# Calculated density of states near the Fermi level, surface energy, band gap and work function of films that contain tellurium

The density of states near the Fermi level, surface energy, band gap and work function of 9 films that contain tellurium have been calculated with LDA, using CP2K. The results are collected in the following table.

| crystal | crystal structure | film | DOS within 0.2 eV of the Fermi level (states/eV per atom) | surface energy (J/m²) | band gap (eV) | work function (eV) |
|---|---|---|---|---|---|---|
| ScCoTeSe(11-20) | P3m1 | 7.4 Å | 1.136 | 1.03 | 0.0 | 4.50 |
| ZrTe(010) | Pnma | 3.7 Å | 1.101 | 0.97 | 0.0 | 4.18 |
| NiTe(11-20) | NiAs type | 6.0 Å | 0.750 | 0.77 | 0.0 | 4.79 |
| NiTe2(11-20) | CdI2 type | 9.6 Å | 0.583 | 0.79 | 0.0 | 4.87 |
| NiTeSe(11-20) | P3m1 | 9.3 Å | 0.539 | 0.87 | 0.0 | 4.95 |
| GeSb2Te4(10-11) | R-3m | 7.6 Å | 0.537 | 0.42 | 0.0 | 4.82 |
| GeSb2Te2Se2(10-11) | R-3m | 7.1 Å | 0.363 | 0.40 | 0.0 | 4.82 |
| ZnNiAs2Te2(100) | Pmn2_1 | 8.7 Å | 0.272 | 0.25 | 0.0 | 4.60 |
| CdSnTe2(11-20) | R-3m | 8.7 Å | 0.132 | 0.38 | 0.0 | 4.59 |

Where the surface energy is higher, the density of states near the Fermi level is mostly higher too. This tendency is not followed by NiTeSe(11-20) and NiTe(11-20). Although NiTeSe(11-20) has the higher surface energy (0.87 J/m², compared with 0.77 J/m² for NiTe(11-20)), its density of states near the Fermi level of 0.539 states/eV per atom is lower than the 0.750 states/eV per atom of NiTe(11-20).